For 6 crystals of space group P4/nmm we calculated the minimum optical phonon frequency, electronic permittivity, birefringence and static permittivity with PBE+D3(BJ) in Quantum ESPRESSO, and the results are gathered in the table below.

```
crystal  min. optical phonon at Γ (cm⁻¹)  electronic relative permittivity  birefringence, extraordinary less ordinary index  static relative permittivity
BiBrO                                 64                              6.74                                            -0.380                          41.0
LaIO                                  65                              5.02                                            -0.120                          12.9
SrHI                                  69                              4.55                                             0.022                           9.1
SrHBr                                 88                              3.99                                             0.010                           9.3
SrHCl                                101                              3.59                                            -0.001                           8.8
LiHO                                 289                              2.34                                            -0.042                           6.8
```

- LiHO shows the highest minimum optical phonon frequency in this set, 289 cm⁻¹, and BiBrO the lowest, 64 cm⁻¹.
- Ranking the crystals by minimum optical phonon frequency gives the reverse of the ranking by electronic permittivity, all the way through.
- The series SrHCl 101 cm⁻¹, SrHBr 88 cm⁻¹, SrHI 69 cm⁻¹ replaces one element by the next heavier one in its group, and the minimum optical phonon frequency decreases each time.